### Calculated surface energy, density of states near the Fermi level and work function of films that contain germanium

None of the numbers below were measured. The surface energy, density of states near the Fermi level and work function of these 11 films that contain germanium were calculated with LDA in GPAW 26.7.0.

| crystal | crystal structure | film | surface energy (J/m²) | DOS within 0.2 eV of the Fermi level (states/eV per atom) | work function (eV) |
|---|---|---|---|---|---|
| Ge3C(11-20) | R3m | 7.1 Å | 0.836 | 0.257 | 4.5 |
| HfGe2(001) | Cmcm | 9.3 Å | 1.482 | 0.358 | 4.5 |
| NiPdSiGe(010) | Pmc2_1 | 17.7 Å | 1.925 | 0.374 | 4.6 |
| Si2Ge3C(100) | Imm2 | 5.5 Å | 1.333 | 0.395 | 5.1 |
| NiPtGe2(010) | Pmc2_1 | 17.8 Å | 2.059 | 0.426 | 5.0 |
| Ni2SiGe(010) | P2_1/m | 5.0 Å | 2.011 | 0.428 | 4.8 |
| CaZnBeGe2(100) | P4/nmm | 6.1 Å | 1.101 | 0.436 | 4.4 |
| MnPdGe(10-10) | P-62m | 16.0 Å | 1.795 | 0.437 | 4.8 |
| MoSiGe(110) | I4mm | 9.1 Å | 2.258 | 0.549 | 4.5 |
| CoGe(100) | C2/m | 5.6 Å | 2.203 | 0.820 | 4.8 |
| TiTaGe2(010) | Amm2 | 6.0 Å | 1.932 | 0.904 | 4.1 |

Of all the crystals here, Si2Ge3C(100) has the largest work function (5.1 eV) and TiTaGe2(010) the smallest (4.1 eV). There is no clear trend linking work function and surface energy among these crystals.